### Computed values of lattice parameter a, effective hole mass and band gap for crystals of space group P-4m2

For 10 crystals of space group P-4m2, the table gives the lattice parameter a, effective hole mass and band gap as calculated with revTPSS in VASP 6.6.1.

| crystal | a (Å) | hole mass (mₑ) | band gap (eV) |
|---|---|---|---|
| InAlSb2 | 4.50 | 0.11 | 0.7 |
| Ga2AsP | 3.93 | 0.16 | 1.2 |
| GaInP2 | 4.00 | 0.17 | 1.0 |
| ZnCdTe2 | 4.44 | 0.19 | 1.1 |
| Cd2SeS | 4.26 | 0.24 | 0.9 |
| AlInP2 | 4.02 | 0.26 | 1.6 |
| Ti2Pt2SiGe | 4.16 | 0.71 | 0.9 |
| Ti2PdPtSiGe | 4.15 | 0.80 | 0.8 |
| ScNbO4 | 3.51 | 1.22 | 1.9 |
| LuNbO4 | 3.53 | 1.24 | 1.5 |

Of the crystals in the table, InAlSb2 has the largest lattice parameter a, 4.50 Å, and ScNbO4 the smallest lattice parameter a, 3.51 Å. A larger lattice parameter a is, for the most part, accompanied by a smaller band gap. ZnCdTe2 and Ti2PdPtSiGe depart from this pattern. The lattice parameter a is larger for ZnCdTe2 (4.44 Å) than for Ti2PdPtSiGe (4.15 Å), yet the band gap of ZnCdTe2, at 1.1 eV, is larger than the 0.8 eV found for Ti2PdPtSiGe. For GaInP2 and AlInP2, the lattice parameter a is almost the same (4.00 Å and 4.02 Å), while the band gap is 1.0 eV for the first and 1.6 eV for the second.